Crystals of two elements: Fermi velocities

This page collects calculated Fermi velocities for 14 crystals of two elements. The calculations used PBE in VASP 6.6.1. The mean atomic mass follows directly from each formula.

| crystal | structure | mean atomic mass (u) | mean Fermi velocity (×10⁵ m/s) |
|---|---|---|---|
| CrSi | P6_3/mmc | 40 | 2.19 |
| MnCo3 | Cmmm | 58 | 2.15 |
| Si2Sn | P6/mmm | 58 | 10.12 |
| Mo2C | P-3m1 | 68 | 6.17 |
| Co3Mo | Cu3Au type | 68 | 2.45 |
| NaAg2 | P6/mmm | 80 | 12.47 |
| LaS | rock salt | 85 | 6.77 |
| Ni3Pt | P2/m | 93 | 2.73 |
| NiAg3 | I4/mmm | 96 | 5.55 |
| CoAg3 | R-3m | 96 | 4.41 |
| Pd3Ge | Cu3Au type | 98 | 2.50 |
| IrRu3 | R-3m | 124 | 6.03 |
| Cd2Pt | antifluorite | 140 | 10.53 |
| CuPt2 | I4/mmm | 151 | 3.51 |

We see no clear pattern between mean atomic mass and Fermi velocity in this set. The highest Fermi velocity in the table belongs to NaAg2, at 12.47 ×10⁵ m/s. The lowest belongs to MnCo3, at 2.15 ×10⁵ m/s.